The table lists the minimum optical phonon frequency, volume per atom and maximum zone-centre phonon frequency without LO shift of 13 crystals of space group I2_12_12_1, calculated with MACE-MPA-0 in MACE.

| crystal | min. optical phonon at Γ (cm⁻¹) | volume per atom (Å³) | max. phonon at Γ, no LO shift (cm⁻¹) |
|---|---|---|---|
| ZnSiBiSb | 38 | 29.716 | 298.8 |
| GaAuAsCl | 31 | 28.548 | 250.2 |
| GeSeS | 43 | 26.923 | 336.6 |
| GaCuAsBr | 16 | 24.779 | 247.8 |
| ZnSnAsP | 76 | 24.683 | 310.0 |
| AlAgSeS | 26 | 23.516 | 399.2 |
| ZnSiSbP | 68 | 23.499 | 378.8 |
| MgSiAsP | 101 | 22.495 | 426.4 |
| LaTiSe2N | 45 | 20.144 | 626.9 |
| ZnCdSeO | 57 | 19.464 | 408.7 |
| BeSnTeC | 43 | 19.195 | 692.7 |
| MgZnGeO4 | 85 | 12.628 | 712.1 |
| MgZnSiO4 | 91 | 11.798 | 863.3 |

The volume per atom ranges from 11.798 Å³ for MgZnSiO4 to 29.716 Å³ for ZnSiBiSb. Crystals with a higher maximum zone-centre phonon frequency without LO shift mostly have a smaller volume per atom. The tendency does not hold for ZnSiBiSb and GaCuAsBr. Although ZnSiBiSb has a higher maximum zone-centre phonon frequency without LO shift (298.8 cm⁻¹ against 247.8 cm⁻¹), its volume per atom of 29.716 Å³ is larger than the 24.779 Å³ of GaCuAsBr. For the 3 entries that contain oxygen, the mean volume per atom comes to 14.630 Å³. The other entries average 24.350 Å³.

The calculations do not tell us if every crystal here can be made. Some of them have not been made and exist only on paper.